## Antimony vacancies: outward shift of the neighbours and maximum shift of a host atom

We calculated the outward shift of the neighbours and maximum shift of a host atom of 11 antimony vacancies with PBEsol, using Quantum ESPRESSO 7.5. The results are summarized in the table.

```
crystal     crystal structure                                                defect  mean outward shift of neighbours (Å)  max. shift of a host atom (Å)
CdSbSe3                     –                   Sb vacancy, sheet, cell of 29 atoms                                 -0.62                           1.34
InAlSb2                  P3m1  Sb vacancy (next to 1 Al and 3 In), cell of 35 atoms                                 -0.32                           0.64
GaAlSb2                    Pm            Sb vacancy (site 3 of 6), cell of 23 atoms                                 -0.27                           0.80
Al3SbAs2                 P3m1                          Sb vacancy, cell of 23 atoms                                 -0.25                           0.45
Na2Mn2SbAs               P4mm                          Sb vacancy, cell of 23 atoms                                 -0.23                           0.26
VFeSb            half-Heusler                          Sb vacancy, cell of 23 atoms                                 -0.12                           0.12
CaCuSb               P6_3/mmc                          Sb vacancy, cell of 23 atoms                                 -0.07                           0.07
LaYSb2Te2                P4mm                          Sb vacancy, cell of 23 atoms                                 -0.04                           0.11
InPd2Sb                P4/mmm                          Sb vacancy, cell of 31 atoms                                  0.02                           0.18
TiSb2                  I4/mcm                          Sb vacancy, cell of 23 atoms                                  0.05                           0.13
Na3SbO3                 I-43m                          Sb vacancy, cell of 27 atoms                                  0.27                           0.27
```

- Among these crystals, the Sb vacancy in Na3SbO3 has the largest outward shift of the neighbours (0.27 Å) and the Sb vacancy in CdSbSe3 the smallest (-0.62 Å).
- On the whole, the outward shift of the neighbours and the maximum shift of a host atom move in opposite directions: a larger outward shift of the neighbours mostly goes with a smaller maximum shift of a host atom.
- The trend does not hold for the Sb vacancy in Na3SbO3 and the Sb vacancy in VFeSb. Although the Sb vacancy in Na3SbO3 has a larger outward shift of the neighbours (0.27 Å versus -0.12 Å), its maximum shift of a host atom is larger, at 0.27 Å compared with 0.12 Å.